The following 9 crystals that contain germanium are listed with their formation energy and volume per atom, as calculated with vdW-DF3-opt2 in the program Quantum ESPRESSO.

| crystal | formation energy (eV/atom) | volume per atom (Å³) |
|---|---|---|
| TiNb2GeC4 (P3m1) | 0.09 | 13.4 |
| CuGeAsTe (R3m) | 0.01 | 25.0 |
| Au2GeSe3 (Cm) | 0.01 | 24.7 |
| Cu2GeSe3 (Cm) | −0.16 | 21.9 |
| AlGeTe3 (P-31m) | −0.23 | 29.8 |
| GeBi2Se4 (R3m) | −0.31 | 27.8 |
| BeAg2GeS4 (I-42m) | −0.48 | 19.5 |
| Li2GeSe3 (Cm) | −0.67 | 23.6 |
| Sc2GeSe4 (R3m) | −1.27 | 24.0 |

No consistent pattern links the formation energy to the volume per atom in these data. The formation energy ranges from −1.27 eV/atom for Sc2GeSe4 to 0.09 eV/atom for TiNb2GeC4.